Calculated density of states near the Fermi level, distance to the site's neighbours and change in volume per atom of point defects in crystals that contain sodium

The following table gives calculated values of the density of states near the Fermi level, distance to the site's neighbours and change in volume per atom for 6 point defects in crystals that contain sodium. All calculations were carried out with PBEsol in VASP 6.6.1.

| crystal | crystal structure | defect | DOS within 0.4 eV of the Fermi level (states/eV per atom) | mean distance to neighbours (Å) | change in volume (%) |
|---|---|---|---|---|---|
| NaCdO2 | R-3m | 14.3% Mn | 0.538 | 1.8712 | −2.738 |
| NaNiO2 | C2/m | 25% N | 0.284 | 1.9136 | −1.652 |
| NaCu2 | cubic Laves | Pb-doped, cell of 24 atoms | 0.319 | 2.9865 | 0.199 |
| NaTl | Fd-3m | 12.5% In | 0.285 | 3.2133 | −1.039 |
| NaBi | P4/mmm | Ge-doped, cell of 32 atoms | 0.362 | 3.3501 | −0.604 |
| NaPb3 | Cu3Au type | 4.17% In | 0.423 | 3.3970 | −0.546 |

In this table, knowing the distance to the site's neighbours of a crystal said little about its density of states near the Fermi level. Among the crystals of the table, NaCdO2 with 14.3% Mn had the highest density of states near the Fermi level, at 0.538 states/eV per atom, and NaNiO2 with 25% N the lowest, at 0.284 states/eV per atom.